Table of maximum gap near the Fermi level, distance to the site's neighbours and change in volume per atom, point defects in crystals that contain carbon

For 13 point defects in crystals that contain carbon I calculated maximum gap near the Fermi level, distance to the site's neighbours and change in volume per atom with r2SCAN. The runs were done in the unnamed code, and the results are in the table.

```
crystal  crystal structure                                                                defect  max. gap near the Fermi level (eV)  mean distance to neighbours (Å)  change in volume (%)
Na2CO3                C2/m                                                                 25% B                                 4.4                           1.3536                  1.14
K2CO3                 C2/c                                                                 25% B                                 4.1                           1.3581                  1.13
SiC2                  P3m1                                                              2.78% Ga                                 0.3                           1.8308                  2.85
CsCSN                 Pnma                                                                25% Sb                                 2.4                           2.0756                  6.22
SiC                 P6_3mc                                                              12.5% Sn                                 0.8                           2.0812                  6.51
CuCSN                  R3m                                            Sb-doped, cell of 32 atoms                                 1.8                           2.0841                  3.76
Al6C3N2               R-3m                                            Zn-doped, cell of 44 atoms                                 0.5                           2.0934                  0.50
HfSiC2              P6_3mc  Ga-doped, +0.8% biaxial strain in the (0001) plane, cell of 32 atoms                                 1.4                           2.0969                  0.46
Si4SnC5              I-4m2                                            In-doped, cell of 50 atoms                                 1.3                           2.1686                  0.08
Al2TeC                 R3m                                            Cd-doped, cell of 64 atoms                                 0.2                           2.1709                  0.33
Sc4C3                I-43d                                            Pb-doped, cell of 28 atoms                                 0.6                           2.3411                  1.98
CuBC4N4              P-43m                                            Pb-doped, cell of 40 atoms                                 1.7                           2.5636                  4.80
RbCOF3              P2_1/c                                            Cs-doped, cell of 48 atoms                                 7.1                           3.2852                  2.18
```

The largest maximum gap near the Fermi level in the table belongs to Cs-doped RbCOF3 (7.1 eV), the smallest to Cd-doped Al2TeC (0.2 eV). In this set, maximum gap near the Fermi level does not follow change in volume per atom in any clear way.